**Table of mean nearest-neighbour distance and effective electron mass for sheets that contain oxygen**

The table lists the mean nearest-neighbour distance and effective electron mass of 9 sheets that contain oxygen. All values were calculated with PBE+D3(BJ) in GPAW.

```
crystal          form  mean nearest-neighbour distance (Å)  electron mass (mₑ)
SbPO4    single layer                                 1.63               1.737
PtO2         4 layers                                 2.04               0.923
NiO2         4 layers                                 1.88               0.847
MgSn3O4      2 layers                                 2.11               0.770
V2O5         2 layers                                 1.70               0.693
WMoO4        2 layers                                 2.03               0.438
Sn3PbO4      2 layers                                 2.22               0.401
InBrO        2 layers                                 2.33               0.296
PbO          2 layers                                 2.24               0.291
```

- The effective electron mass is largest for SbPO4, 1.737 mₑ, and smallest for PbO, 0.291 mₑ.
- The mean nearest-neighbour distance and the effective electron mass tend to move in opposite directions. A larger mean nearest-neighbour distance usually comes with a smaller effective electron mass.
- Not every pair fits. For PtO2 the mean nearest-neighbour distance is 2.04 Å and the effective electron mass is 0.923 mₑ. For V2O5 they are 1.70 Å and 0.693 mₑ. The effective electron mass of PtO2 is larger, although its mean nearest-neighbour distance is larger.